## Computed volume per atom and band gap for crystals that contain scandium

This entry records the volume per atom and band gap of 10 crystals that contain scandium. The values came from rSCAN calculations run in GPAW. The mean atomic mass was added from the formula and did not come from the calculations.

| crystal | structure | mean atomic mass (u) | volume per atom (Å³) | band gap (eV) |
|---|---|---|---|---|
| ScAl | Fd-3m | 35.97 | 19.293 | 0.000 |
| ScNi2 | cubic Laves | 54.11 | 13.359 | 0.000 |
| ScZnGe | P-62m | 60.99 | 17.348 | 0.000 |
| ScFe2RuO6 | R3 | 35.37 | 10.613 | 0.000 |
| Sc6In2O | Fm-3m | 57.26 | 20.029 | 0.000 |
| ScAuSn | half-Heusler | 120.21 | 22.554 | 0.215 |
| ScPdSb | half-Heusler | 91.05 | 21.261 | 0.336 |
| ScGaCu2O4 | P-3m1 | 38.22 | 11.829 | 1.333 |
| ScAlCu2O4 | P-3m1 | 32.88 | 11.308 | 2.181 |
| YScSi2O7 | C2 | 27.46 | 12.145 | 5.317 |

In most cases, a crystal with a larger volume per atom also showed a higher mean atomic mass. ScAl and ScNi2 were one exception. Although ScAl had the larger volume per atom (19.293 Å³, against 13.359 Å³ for ScNi2), its mean atomic mass of 35.97 u was lower than the 54.11 u of ScNi2.